## Selenium vacancies in crystals that contain selenium: outward shift of the neighbours, maximum shift of a host atom and maximum gap near the Fermi level

Here are 9 selenium vacancies in crystals that contain selenium with their outward shift of the neighbours, maximum shift of a host atom and maximum gap near the Fermi level. Every value comes from a PBE calculation in Quantum ESPRESSO 7.5.

```
crystal     crystal structure                                                               defect  mean outward shift of neighbours (Å)  max. shift of a host atom (Å)  max. gap near the Fermi level (eV)
Bi2SeO2                I4/mmm                                         Se vacancy, cell of 24 atoms                                  0.01                           0.05                                 0.5
Sc2TeSe2                    –                    Se vacancy (6-fold site), sheet, cell of 34 atoms                                  0.05                           0.08                                 0.4
NaCrSe2                  R-3m                                         Se vacancy, cell of 27 atoms                                  0.15                           0.15                                 0.4
TaCu3Se4                P-43m                                         Se vacancy, cell of 31 atoms                                 -0.21                           0.33                                 1.3
ZnCdSe2                Pmc2_1                           Se vacancy (site 2 of 2), cell of 31 atoms                                 -0.08                           0.73                                 1.1
Zn4Te2SeS                Amm2                                         Se vacancy, cell of 31 atoms                                 -0.02                           0.82                                 1.1
Cd3Te2Se               P6_3mc                                         Se vacancy, cell of 35 atoms                                  0.04                           0.87                                 0.6
Cd4Te2SeS                P3m1                                         Se vacancy, cell of 31 atoms                                 -0.06                           0.95                                 0.7
Mg2Cd2SeS3               Cmmm  Se vacancy, −1% biaxial strain in the (010) plane, cell of 31 atoms                                 -0.28                           1.26                                 0.9
```

As the maximum gap near the Fermi level goes up, the outward shift of the neighbours mostly goes down. The Se vacancy in ZnCdSe2 breaks this: its maximum gap near the Fermi level is larger than that of the Se vacancy in Mg2Cd2SeS3, 1.1 eV against 0.9 eV, yet its outward shift of the neighbours is larger, -0.08 Å against -0.28 Å.